Data brief: change in volume per atom and density of states near the Fermi level of point defects in crystals that contain aluminium

Calculations with PBEsol in VASP gave the change in volume per atom and density of states near the Fermi level of 15 point defects in crystals that contain aluminium, which are listed in the table.

\begin{tabular}{lrrrr}
\hline
crystal & crystal structure & defect & change in volume (\%) & DOS within 0.4 eV of the Fermi level (states/eV per atom) \\
\hline
AlRu & CsCl type & 6.25\% Sc & 1.380 & 0.8 \\
Cr2AlC & P6\_3/mmc & 6.25\% V & 0.512 & 0.8 \\
Al2CuPt & P4/mmm & 25\% Ir & -0.708 & 0.3 \\
TaAlCo2 & P4/mmm & 6.25\% Cu & 0.496 & 0.7 \\
AlIr2Si2 & P-3m1 & 25\% Cu & -0.423 & 0.3 \\
AlCuAg & Imm2 & 20\% Cd & 2.750 & 0.2 \\
Zr5Al2C3 & R-3m & 16.7\% Sn & 0.412 & 0.3 \\
Ta3AlC2 & P6\_3/mmc & 16.7\% W & -0.807 & 0.3 \\
TiAl2Co2 & I4mm & 25\% Ge & 0.368 & 0.8 \\
Al4Co2NiIr & P4/mmm & Pd-doped, cell of 32 atoms & 1.279 & 0.4 \\
BaAl4 & I4/mmm & In-doped, −1.5\% biaxial strain in the (001) plane, cell of 25 atoms & 0.633 & 0.3 \\
Zr4Al2CS & P-3m1 & P-doped, cell of 32 atoms & 2.270 & 0.5 \\
Sc3AlC & Pm-3m & 25\% Ga & -0.583 & 0.4 \\
Al2CuRh & P4/mmm & Hg-doped, cell of 32 atoms & 1.643 & 0.3 \\
Al3Rh & Cu3Au type & Ni-doped, cell of 32 atoms & -0.250 & 0.3 \\
\hline
\end{tabular}

The largest change in volume per atom in the table belonged to AlCuAg with 20% Cd (2.750 %), the smallest to Ta3AlC2 with 16.7% W (−0.807 %). Across the entries, the density of states near the Fermi level and the change in volume per atom varied without a clear pattern between them.